For this report I calculated the maximum atomic spin moment and substitution energy of 7 iron-doped crystals, using PBE+D3(BJ) in GPAW 26.7.0, and the results are gathered in the table below.

```
crystal  crystal structure                      defect  max. spin moment of an atom (μB)  substitution energy (eV)
GaInTe2              P-6m2  Fe-doped, cell of 32 atoms                               2.8                      1.56
Ga4Se3S               P3m1  Fe-doped, cell of 48 atoms                               2.7                      1.61
Al2SeS               P-6m2  Fe-doped, cell of 32 atoms                               2.7                      2.13
MoSe2             P6_3/mmc  Fe-doped, cell of 24 atoms                               1.9                      2.27
WMo3Se8               Pmm2  Fe-doped, cell of 24 atoms                               1.9                      2.32
WMoS4                P-6m2  Fe-doped, cell of 24 atoms                               1.8                      2.84
WMo2S6                  Cm  Fe-doped, cell of 27 atoms                               1.1                      3.05
```

Fe-doped WMo2S6 comes out with the highest substitution energy in the table, 3.05 eV, whilst Fe-doped GaInTe2 has the lowest substitution energy, 1.56 eV. There is a general tendency for the maximum atomic spin moment to be smaller where the substitution energy is higher. The 4 crystals that contain molybdenum have a mean substitution energy of 2.62 eV, whereas the others have a mean of 1.77 eV. In these results the defects are neutral, and the energies correspond to atoms being exchanged with the pure elements.